The following table collects calculated values of the band gap, reflectance at 589 nm and extinction coefficient at 589 nm for 6 crystals of four elements. Each value was obtained with LAK, as implemented in VASP 6.6.1. Structural relaxation preceded these calculations and was done with r2SCAN.

<table>
<tr><th>crystal</th><th>structure</th><th>band gap (eV)</th><th>reflectance at 589 nm (%)</th><th>extinction coefficient at 589 nm</th></tr>
<tr><td>Fe4Co2SiGe</td><td>P-4m2</td><td>0.00</td><td>59</td><td>3.686</td></tr>
<tr><td>BaSrSb2O6</td><td>Cm</td><td>1.37</td><td>24</td><td>0.018</td></tr>
<tr><td>Ba2TaAsO6</td><td>Fm-3m</td><td>2.74</td><td>18</td><td>0.000</td></tr>
<tr><td>Ba2TaBiO6</td><td>R-3</td><td>3.17</td><td>15</td><td>0.000</td></tr>
<tr><td>BaSrBi2O6</td><td>Cm</td><td>0.60</td><td>15</td><td>0.911</td></tr>
<tr><td>Ba2TiTaO6</td><td>Fm-3m</td><td>0.00</td><td>5</td><td>0.111</td></tr>
</table>

The reflectance at 589 nm ranges from 5 % for Ba2TiTaO6 to 59 % for Fe4Co2SiGe. No clear trend connects the reflectance at 589 nm with the extinction coefficient at 589 nm here.